For 8 crystals of space group R3 that contain sulfur, the elastic constant C13, maximum zone-centre phonon frequency without LO shift and elastic constant C12 were calculated with MACE-MPA-0 using MACE, and the results are given below.

| crystal | C13 (GPa) | max. phonon at Γ, no LO shift (cm⁻¹) | C12 (GPa) |
|---|---|---|---|
| Li2TaOsS6 | 37 | 427.21 | 32.90 |
| SnSbPS6 | 23 | 358.58 | 45.60 |
| MgZn5S6 | 40 | 329.69 | 52.88 |
| Ti2GaCuS6 | 47 | 340.69 | 57.32 |
| NbAlCd2S6 | 36 | 344.08 | 61.05 |
| Sc2GaInS6 | 54 | 318.61 | 70.23 |
| ScAl2GaS6 | 57 | 342.79 | 75.03 |
| HfAg2WS6 | 30 | 409.03 | 86.62 |

Among these crystals, the maximum zone-centre phonon frequency without LO shift is highest for Li2TaOsS6 (427.21 cm⁻¹) and lowest for Sc2GaInS6 (318.61 cm⁻¹). The elastic constant C13 and the maximum zone-centre phonon frequency without LO shift tend to move in opposite directions: a higher elastic constant C13 usually goes with a lower maximum zone-centre phonon frequency without LO shift. The tendency does not hold for Li2TaOsS6 and SnSbPS6. Although the elastic constant C13 of Li2TaOsS6 is higher (37 GPa against 23 GPa), its maximum zone-centre phonon frequency without LO shift is higher (427.21 cm⁻¹ against 358.58 cm⁻¹). For the 3 crystals that contain gallium, the mean maximum zone-centre phonon frequency without LO shift comes to 334.03 cm⁻¹. The remaining crystals have a mean of 373.72 cm⁻¹.